Computed volumes per atom for a set of crystals of space group Pm

Calculations with r2SCAN+D3(BJ) in the unnamed plane-wave code gave the volumes per atom of the 14 crystals of space group Pm shown below. Mean atomic mass is determined by the formula and was not calculated.

```
crystal      volume per atom (Å³)  mean atomic mass (u)
Ga2Bi2Te3S3                26.805                 103.6
ReMoSeS3                   18.311                  76.2
NbMoSe2S2                  19.995                  68.5
HfTiSe6                    22.602                  87.5
W2Mo2Te5Se3                24.002                 119.5
VMo3Te8                    24.904                 113.3
As3PTe6                    28.056                 102.1
Al2Bi2Te3S3                26.747                  95.1
ZrHfSi2O8                  10.597                  37.8
Mg2ZnCdSe4                 25.571                  67.8
Nb2WMoSe4S4                20.010                  75.8
CdSnO2                     16.908                  65.8
Nb2S3O                     18.474                  49.7
In2Bi2Te3S3                28.913                 112.7
```

Of all entries, In2Bi2Te3S3 has the largest volume per atom, at 28.913 Å³. ZrHfSi2O8 has the smallest, at 10.597 Å³. The mean atomic mass and the volume per atom broadly increase together across the table. The trend does not hold for W2Mo2Te5Se3 against As3PTe6. Although W2Mo2Te5Se3 has a higher mean atomic mass, 119.5 u compared with 102.1 u, its volume per atom of 24.002 Å³ is smaller than the 28.056 Å³ of As3PTe6. Likewise, the mean atomic mass of ReMoSeS3 is higher than that of Mg2ZnCdSe4 (76.2 u against 67.8 u), but its volume per atom, at 18.311 Å³, is smaller than that of Mg2ZnCdSe4 (25.571 Å³). The series Al2Bi2Te3S3 26.747 Å³, Ga2Bi2Te3S3 26.805 Å³, In2Bi2Te3S3 28.913 Å³ shows a steady rise in volume per atom down the group.